Maximum zone-centre phonon frequency without LO shift and formation energy for a set of crystals that contain lanthanum

Unnamed-code calculations at the PBEsol level gave the maximum zone-centre phonon frequency without LO shift and formation energy of 13 crystals that contain lanthanum shown in the table.

| crystal | structure | max. phonon at Γ, no LO shift (cm⁻¹) | formation energy (eV/atom) |
|---|---|---|---|
| La2CuAg | P4/mmm | 118 | -0.1529 |
| La4InTe3 | I4/mmm | 150 | -1.3230 |
| LaPtSb | P-6m2 | 190 | -1.1560 |
| LaIr3Pb2 | P6/mmm | 196 | 0.0439 |
| LaGaGe | I4_1md | 260 | -0.7905 |
| LaMg2Zn2 | I4/mmm | 268 | -0.2095 |
| La2O3 | R-3 | 537 | -3.3668 |
| LaSc2N3 | P-3m1 | 577 | -1.6821 |
| LaTaO4 | P-4m2 | 649 | -2.9798 |
| LaScO3 | Pnma | 660 | -3.6088 |
| KLaSn2O6 | P4/mmm | 732 | -2.1994 |
| LaTaO4 | Cmc2_1 | 817 | -3.2927 |
| LaTaPb2O6 | Pmm2 | 825 | -2.2626 |

The highest formation energy in the table is that of LaIr3Pb2, 0.0439 eV/atom, and the lowest is that of LaScO3, -3.6088 eV/atom. A higher maximum zone-centre phonon frequency without LO shift usually goes together with a lower formation energy in this table. This does not hold for KLaSn2O6 and La2O3: KLaSn2O6 has the higher maximum zone-centre phonon frequency without LO shift of the two, 732 cm⁻¹ compared with 537 cm⁻¹, while its formation energy of -2.1994 eV/atom is higher than the -3.3668 eV/atom of La2O3.